# Volume per atom and formation energy for crystals of space group R3m that contain phosphorus

For 6 crystals of space group R3m that contain phosphorus, the table gives the volume per atom and formation energy, as calculated with PBEsol+D3(BJ) in GPAW.

```json
[
  {"crystal": "AlBP2", "volume per atom (Å³)": 15.481, "formation energy (eV/atom)": -0.1774},
  {"crystal": "GaBP2", "volume per atom (Å³)": 15.551, "formation energy (eV/atom)": -0.1139},
  {"crystal": "InBP2", "volume per atom (Å³)": 17.285, "formation energy (eV/atom)": 0.1495},
  {"crystal": "AlInAsP", "volume per atom (Å³)": 23.383, "formation energy (eV/atom)": -0.2775},
  {"crystal": "Mg2PCl", "volume per atom (Å³)": 23.610, "formation energy (eV/atom)": -0.8300},
  {"crystal": "Mg2PBr", "volume per atom (Å³)": 25.724, "formation energy (eV/atom)": -0.7733}
]
```

Volume per atom and formation energy mostly run opposite: a larger volume per atom usually means a lower formation energy. InBP2 and AlBP2 go against this. InBP2 has the larger volume per atom (17.285 Å³ against 15.481 Å³), yet its formation energy is higher: 0.1495 eV/atom against −0.1774 eV/atom. The volume per atom rises step by step along AlBP2 15.481 Å³, GaBP2 15.551 Å³, InBP2 17.285 Å³, where one element is replaced by the next in its group.